## Table of volume per atom, density and maximum zone-centre phonon frequency without LO shift for crystals that contain silver

The following table gives volume per atom, density and maximum zone-centre phonon frequency without LO shift for 6 crystals that contain silver, as calculated by VASP 6.6.1 at the TPSS level.

\begin{tabular}{lrrrr}
\hline
crystal & structure & volume per atom (Å³) & density (g/cm³) & max. phonon at Γ, no LO shift (cm⁻¹) \\
\hline
Ba2AgSb & Heusler & 36.251 & 5.8 & 92.2 \\
CdAg & CsCl type & 18.669 & 9.8 & 139.5 \\
ScAg & CsCl type & 19.820 & 6.4 & 171.3 \\
MgAgSn & half-Heusler & 22.890 & 6.1 & 193.0 \\
MgAg & CsCl type & 18.170 & 6.0 & 209.4 \\
AgMo3 & Cu3Au type & 15.711 & 10.5 & 242.5 \\
\hline
\end{tabular}

Among the crystals listed, volume per atom is largest for Ba2AgSb and smallest for AgMo3, with 36.251 Å³ and 15.711 Å³ respectively. A higher maximum zone-centre phonon frequency without LO shift mostly goes with a smaller volume per atom. MgAgSn and CdAg do not follow this tendency. The maximum zone-centre phonon frequency without LO shift of MgAgSn is higher (193.0 cm⁻¹ vs. 139.5 cm⁻¹), yet its volume per atom is larger than that of CdAg (22.890 Å³ vs. 18.669 Å³).